We calculated the effective hole mass, effective electron mass and band gap of 6 single layers that contain sulfur with PBE, using GPAW, and collected the results in this table. The structures used here come from an earlier relaxation with r2SCAN.

| crystal | hole mass (mₑ) | electron mass (mₑ) | band gap (eV) |
|---|---|---|---|
| VReS4 | 3.0 | 0.5 | 1.091 |
| CdSnS2 | 0.7 | 0.4 | 1.769 |
| ZrSn2SeS5 | 0.4 | 0.7 | 0.817 |
| ZrSn2S6 | 0.3 | 0.7 | 0.930 |
| ZrSn2Se3S3 | 0.3 | 0.5 | 0.552 |
| ZrSn2Se5S | 0.3 | 0.5 | 0.394 |

There is a general tendency here: the effective hole mass is mostly larger where the band gap is larger. CdSnS2 and VReS4 go against the trend. With 1.769 eV against 1.091 eV, CdSnS2 has the larger band gap, yet its effective hole mass of 0.7 mₑ is smaller than the 3.0 mₑ of VReS4.